For 12 crystals that contain gallium I ran optB88-vdW calculations in VASP 6.6.1. The table shows the resulting minimum direct gaps. The crystal structures come from a prior PBEsol relaxation. The mean atomic mass column comes straight from the chemical formula, not from the calculations.

\begin{tabular}{lrr}
\hline
crystal & minimum direct gap (eV) & mean atomic mass (u) \\
\hline
AlGaO3 (C2/m) & 3.7 & 28.9 \\
Sc3GaO6 (R3) & 4.5 & 30.1 \\
GaAlN2 (P4/mmm) & 2.2 & 31.2 \\
ScGaO3 (R3c) & 4.1 & 32.5 \\
Sc3GaN4 (R-3m) & 1.6 & 32.6 \\
Al2GaInO6 (Cm) & 2.3 & 33.5 \\
ScGa2InO6 (R3) & 3.1 & 39.5 \\
VGaS4 (Cmcm) & 0.6 & 41.5 \\
GaInO3 (C2/m) & 1.5 & 46.5 \\
GaIn3O6 (R3) & 1.6 & 51.0 \\
GaAgO2 (P6\_3/mmc) & 1.9 & 52.4 \\
Ga5As3P2 (R3m) & 0.7 & 63.5 \\
\hline
\end{tabular}

As a rough trend, the entries with a larger minimum direct gap have a lower mean atomic mass. It doesn't hold for every pair. For GaAgO2 I get a minimum direct gap of 1.9 eV and a mean atomic mass of 52.4 u, for VGaS4 a minimum direct gap of 0.6 eV and a mean atomic mass of 41.5 u, so GaAgO2 has the larger minimum direct gap but its mean atomic mass is higher. The minimum direct gap ranges from 0.6 eV for VGaS4 up to 4.5 eV for Sc3GaO6. The 8 crystals that contain oxygen have a mean minimum direct gap of 2.8 eV, the others one of 1.3 eV.